Density of states near the Fermi level and defect formation energy of point defects in crystals that contain titanium

For 6 point defects in crystals that contain titanium I calculated density of states near the Fermi level and defect formation energy with LDA. The runs were done in SIESTA, and the results are in the table.

| crystal | crystal structure | defect | DOS within 0.4 eV of the Fermi level (states/eV per atom) | defect formation energy (eV) |
|---|---|---|---|---|
| Ti2NbVO8 | Cmm2 | O vacancy (site 2 of 4), cell of 23 atoms | 0.458 | 5.59 |
| TiIrRu2O8 | Cmm2 | O vacancy (site 3 of 4), cell of 23 atoms | 0.572 | 4.57 |
| Ti4AlInC2 | P-6m2 | In vacancy, cell of 31 atoms | 0.480 | 2.59 |
| TiMoS4 | P-6m2 | S vacancy (next to 3 Ti), cell of 23 atoms | 0.276 | 2.21 |
| Ti2InAg | P4mm | Ag-on-In antisite, cell of 32 atoms | 0.863 | -0.42 |
| ZrTiTe2Se2 | P2/m | Zr-on-Ti antisite, −0.8% biaxial strain in the (001) plane, cell of 24 atoms | 0.332 | -0.53 |

Of all entries, the O vacancy in Ti2NbVO8 has the highest defect formation energy, at 5.59 eV. The Zr-on-Ti antisite in ZrTiTe2Se2 has the lowest, at -0.53 eV. I see no consistent connection between defect formation energy and density of states near the Fermi level in these data.